## Crystals that contain germanium, band gaps

The band gaps in this table come from LAK calculations in VASP and cover 8 crystals that contain germanium. All structures come from an earlier relaxation with r2SCAN. The mean atomic mass is not a calculated result. It follows from the formula.

| crystal | structure | mean atomic mass (u) | band gap (eV) |
|---|---|---|---|
| LaNi2Ge2 | I4/mmm | 80.3 | 0.00 |
| GeSn | I-4m2 | 95.7 | 0.00 |
| W2MoSi5Ge | Cm | 75.2 | 0.00 |
| GeSnPb3C3 | Pmm2 | 106.1 | 0.00 |
| Sc2GeTe3Se | Imm2 | 89.2 | 0.48 |
| TiGeO4 | Cmmm | 30.7 | 1.89 |
| SiGe3O8 | P2/m | 31.2 | 3.48 |
| GeO2 | P3_221 | 34.9 | 4.31 |

For the crystals that contain oxygen, 3 in all, the band gap averages 3.23 eV. For the remaining ones it averages 0.10 eV. I see a general tendency for a higher mean atomic mass to go with a smaller band gap. One case against the trend: for Sc2GeTe3Se the mean atomic mass is 89.2 u and the band gap is 0.48 eV, for W2MoSi5Ge the mean atomic mass is 75.2 u and the band gap is 0.00 eV. The higher mean atomic mass here comes with the larger band gap. GeO2 and TiGeO4 likewise do not fit. Of the two, GeO2 has the higher mean atomic mass, 34.9 u as opposed to 30.7 u, yet I get a band gap of 4.31 eV for GeO2, which is larger than the 1.89 eV of TiGeO4.